**Results for single layers, minimum direct gap and effective hole mass**

Below, the minimum direct gap and effective hole mass of 7 single layers are shown. These values were obtained from PBEsol calculations in GPAW.

| crystal | minimum direct gap (eV) | hole mass (mₑ) |
|---|---|---|
| GeO | 2.1 | 2.1 |
| RbNbCl6 | 2.1 | 1.2 |
| Ge2Bi2Te5 | 0.9 | 0.5 |
| YTa2BiS4O4 | 1.7 | 0.4 |
| Sb2As2Te2SeS3 | 0.8 | 0.3 |
| AgBiSb2Se6 | 0.5 | 0.2 |
| Ge5SnSe3S3 | 1.1 | 0.2 |

Of these crystals, 3 contain selenium. Their mean minimum direct gap is 0.8 eV. For the others, it is 1.7 eV. The minimum direct gap and the effective hole mass tend to rise together. A larger minimum direct gap is mostly found with a larger effective hole mass. Ge5SnSe3S3 is an exception. Its minimum direct gap is larger than that of Sb2As2Te2SeS3 (1.1 eV against 0.8 eV). Yet its effective hole mass, 0.2 mₑ, is smaller than that of Sb2As2Te2SeS3, 0.3 mₑ.